**Formation energy, mean nearest-neighbour distance and band gap of crystals that contain tellurium**

Calculations with PBE+D4 in CP2K give the formation energy, mean nearest-neighbour distance and band gap of the 11 crystals that contain tellurium listed in the table below. Unlike the other columns, the mean atomic mass is not calculated but follows from the formula alone.

```
crystal             formation energy (eV/atom)  mean nearest-neighbour distance (Å)  mean atomic mass (u)  band gap (eV)
Mg4Zn3CdTe8 (R3m)                       −0.652                                 2.70                  89.2          1.185
Al4TeSe2S (P3m1)                        −0.616                                 2.47                  53.2          0.637
ZnCd3Te2S2 (Cmm2)                       −0.536                                 2.52                  90.2          0.504
AlGaTeSe (P3m1)                         −0.484                                 2.53                  75.8          0.505
ZnCd3Te2Se2 (Cmm2)                      −0.465                                 2.60                 102.0          0.503
MgZn3CdTe5 (R3m)                        −0.463                                 2.68                  97.1          0.924
CdTe (zinc blende)                      −0.366                                 2.84                 120.0          0.744
CdTe (rock salt)                        −0.299                                 3.03                 120.0          0.000
GaInTe2 (P-6m2)                         −0.285                                 2.70                 109.9          0.186
Sb2Te3 (C2/m)                           −0.077                                 2.90                 125.3          0.000
TeSe (P4/mmm)                            0.012                                 2.99                 103.3          0.000
```

On the whole, the formation energy is lower where the band gap is larger. This is a tendency, not a strict law. Compare MgZn3CdTe5 with ZnCd3Te2S2. The band gap is 0.924 eV for MgZn3CdTe5 and 0.504 eV for ZnCd3Te2S2, so that of MgZn3CdTe5 is larger. Even so, the formation energy of MgZn3CdTe5, −0.463 eV/atom, is higher than that of ZnCd3Te2S2, −0.536 eV/atom. If we separate the 4 crystals that contain zinc from the rest, the mean band gap is 0.779 eV in the first group and 0.296 eV in the second.